## Table of computed density of states near the Fermi level, density and volume per atom for crystals that contain phosphorus

For 12 crystals that contain phosphorus, the table reports the density of states near the Fermi level, density and volume per atom. All entries come from MS2 calculations that we run in VASP 6.6.1.

| crystal | structure | DOS within 0.2 eV of the Fermi level (states/eV per atom) | density (g/cm³) | volume per atom (Å³) |
|---|---|---|---|---|
| BP | rock salt | 0.36 | 3.5 | 9.78 |
| P2SeO2 | I4/mmm | 0.13 | 4.6 | 12.38 |
| Al2Ga2PN3 | Pmm2 | 0.03 | 4.4 | 12.70 |
| Al2In2PN3 | Pmm2 | 0.07 | 5.0 | 14.85 |
| Nb4P2O | P-6m2 | 0.42 | 6.8 | 15.62 |
| TaP | rock salt | 0.65 | 11.1 | 15.88 |
| NbP | NiAs type | 0.65 | 6.3 | 16.24 |
| SrRh2P2 | I4/mmm | 0.44 | 6.4 | 18.30 |
| BaRh2P2 | I4/mmm | 0.53 | 6.9 | 19.52 |
| InP | rock salt | 0.50 | 5.9 | 20.51 |
| InP | NiAs type | 0.31 | 5.8 | 20.74 |
| AlSbP2 | R3m | 0.06 | 3.3 | 26.41 |

For the 3 entries that contain aluminium, the average density of states near the Fermi level comes to 0.05 states/eV per atom, while the remaining entries average 0.44 states/eV per atom. The density of states near the Fermi level and the density follow a common trend: where the density of states near the Fermi level is higher, the density is usually higher too. The trend does not hold for BP and Al2In2PN3. Although the density of states near the Fermi level of BP is higher (0.36 states/eV per atom against 0.07 states/eV per atom), its density is lower (3.5 g/cm³ against 5.0 g/cm³).